# Calculated elastic constant C44, elastic constant C33 and mean nearest-neighbour distance for crystals that contain oxygen

Using MACE with MACE-MPA-0, elastic constant C44, elastic constant C33 and mean nearest-neighbour distance were calculated for 10 crystals that contain oxygen. The table gives the results.

```
crystal,structure,C44 (GPa),C33 (GPa),mean nearest-neighbour distance (Å)
RuPbO4,P-42_1m,9.42,219,2.0131
Sr2TiBiO6,P4/mmm,53.01,275,2.1698
SrZrO2,R3m,31.80,189,2.1642
BaSrCuTeO2,P4/mmm,26.25,82,2.5045
ZrTaPb2O6,P4/mmm,46.42,261,2.2243
YScFe2O6,P-3m1,89.32,187,2.0394
InCuSi2O6,R3,36.23,220,1.8545
LaScIn2O6,P-6m2,27.19,173,2.1890
Ca2MgO3,P-3m1,78.55,245,2.3052
CaTa2O6,P4_2/mnm,55.21,379,2.0356
```

Between InCuSi2O6 (1.8545 Å) and BaSrCuTeO2 (2.5045 Å) lies the whole spread of mean nearest-neighbour distance in this table. Here the mean nearest-neighbour distance gives no useful hint about the elastic constant C33. With mean nearest-neighbour distances of 2.0131 Å and 2.0356 Å, RuPbO4 and CaTa2O6 are close, but their elastic constants C33 of 219 GPa and 379 GPa are not.